Table of longitudinal speed of sound and Poisson's ratio for crystals that contain manganese

The longitudinal speed of sound and Poisson's ratio listed here for 13 crystals that contain manganese are calculated values (MACE-MPA-0, MACE).

```
crystal,longitudinal speed of sound (km/s),Poisson's ratio
MnFe3B4 (Pm),7.862,0.2046
MnFeNi5Pt (P4/mmm),5.635,0.2818
SrMn2O4 (Fddd),5.339,0.3129
Mn2Fe3 (Fmmm),4.985,0.1982
MnCd2SiO6 (Fm-3m),6.321,0.3189
MnFeCoNi2 (Pm),5.550,0.2653
MnZn3O4 (Pm-3m),6.203,0.3563
Mn6AlGaC2 (Fm-3m),6.672,0.2560
Mn4CoP (P4/mcc),5.696,0.3371
MnCd2Cu (P4/mmm),3.846,0.3280
MnPdSi (P-62m),5.273,0.3114
Sc5MnAl2C2 (I4/mmm),7.462,0.1894
MnTlF3 (cubic perovskite),3.823,0.3071
```

The table shows no clear relation between longitudinal speed of sound and Poisson's ratio. If the table is split, the 4 crystals that contain iron come to a mean Poisson's ratio of 0.2375, the rest to 0.3019. No crystal in the table exceeds MnZn3O4 in Poisson's ratio (0.3563), and none falls below Sc5MnAl2C2 (0.1894).